This data set lists the effective hole mass, effective electron mass and band gap of 7 crystals that contain lead, all calculated with TASK in GPAW. The geometries come from an earlier relaxation with rev-vdW-DF2 and were kept as they were for the present calculations.

```
crystal           hole mass (mₑ)  electron mass (mₑ)  band gap (eV)
Pb2SeS (P4/nmm)             0.17                 0.2          1.310
Pb4TeSeS2 (Pmm2)            0.20                 0.8          0.895
ZnPbSe2 (P3m1)              0.54                 0.4          1.391
HgPbSe2 (P3m1)              0.67                 0.4          1.089
CdPbSe2 (P3m1)              0.86                 0.4          1.688
MgPbSe2 (P3m1)              1.04                 0.5          1.608
ZnPbNCl (P3m1)              1.41                 0.4          2.795
```

The band gap ranges from 0.895 eV for Pb4TeSeS2 up to 2.795 eV for ZnPbNCl. In general, the effective hole mass follows the band gap: where the band gap is larger, the effective hole mass is usually larger too. An example that runs the other way is Pb2SeS, whose band gap of 1.310 eV is larger than the 0.895 eV of Pb4TeSeS2, while its effective hole mass, 0.17 mₑ, is smaller than the 0.20 mₑ found for Pb4TeSeS2. The band gap follows no single direction through the series ZnPbSe2 1.391 eV, CdPbSe2 1.688 eV, HgPbSe2 1.089 eV, in which only one element changes, going down its group.